We calculate the formation energy, maximum zone-centre phonon frequency without LO shift, volume per atom and density of 11 crystals that contain silicon with PET-MAD-S 1.6, using UPET, and collect the results below.

| crystal | formation energy (eV/atom) | max. phonon at Γ, no LO shift (cm⁻¹) | volume per atom (Å³) | density (g/cm³) |
|---|---|---|---|---|
| GeSiC2 (P3m1) | 0.020 | 859.05 | 11.1 | 4.65 |
| HfSi5N8 (Pm) | −1.257 | 1116.16 | 11.4 | 4.49 |
| ZrSi3C4 (P3m1) | −0.194 | 924.78 | 11.8 | 3.93 |
| NbSiC2 (P6_3mc) | 0.003 | 766.00 | 12.3 | 4.91 |
| Si8GeC3 (Cm) | 0.388 | 786.57 | 15.9 | 2.89 |
| ZrHf7Si8 (Pmmm) | −0.458 | 342.42 | 17.7 | 9.20 |
| Si10Ge5C (P1) | 0.104 | 634.75 | 19.4 | 3.51 |
| Si2GeP4 (P2_1/m) | 0.115 | 530.84 | 22.2 | 2.70 |
| Si7GeSn2 (Imm2) | 0.098 | 480.33 | 23.0 | 3.65 |
| Si3Pb2 (Cm) | 0.352 | 459.53 | 27.8 | 5.96 |
| K2CdSiS4 (I-42m) | −1.065 | 517.95 | 28.0 | 2.58 |

In general, where the maximum zone-centre phonon frequency without LO shift is higher, the volume per atom is smaller. The trend fails for K2CdSiS4 against ZrHf7Si8: K2CdSiS4 leads in maximum zone-centre phonon frequency without LO shift (517.95 cm⁻¹ against 342.42 cm⁻¹), but its volume per atom is larger (28.0 Å³ against 17.7 Å³). Averaged over the 5 crystals that contain carbon, the volume per atom is 14.1 Å³. The other crystals average 21.7 Å³. K2CdSiS4 has the largest volume per atom in the table, at 28.0 Å³, and GeSiC2 the smallest, at 11.1 Å³.